Listed below are the Poisson's ratio, longitudinal speed of sound and shear modulus of 6 crystals that contain germanium. None of the values is taken from experiment: each was calculated with PBE+D3, with SIESTA used for the runs.

```
crystal        structure  Poisson's ratio  longitudinal speed of sound (km/s)  shear modulus (GPa)
Cs2GeF6            Fm-3m           0.3509                                2.36                 5.24
ZnCu2GeSe4         I-42m           0.3495                                4.27                22.97
ZnCu2GeTe4         I-42m           0.3423                                3.95                21.92
ZnGeAs2            I-42d           0.2697                                4.83                38.08
GeO2            P4_2/mnm           0.2629                                7.46               104.82
CaMgGe      half-Heusler           0.2141                                5.10                28.07
```

The highest shear modulus in the table is found for GeO2, at 104.82 GPa, and the lowest shear modulus for Cs2GeF6, at 5.24 GPa. Crystals with a higher shear modulus are generally found to have a higher longitudinal speed of sound as well, although the trend is not followed in every case. Exceptions do occur. For ZnGeAs2, a shear modulus of 38.08 GPa is found together with a longitudinal speed of sound of 4.83 km/s, and for CaMgGe, a shear modulus of 28.07 GPa together with a longitudinal speed of sound of 5.10 km/s. Thus ZnGeAs2 has the higher shear modulus, but its longitudinal speed of sound is lower.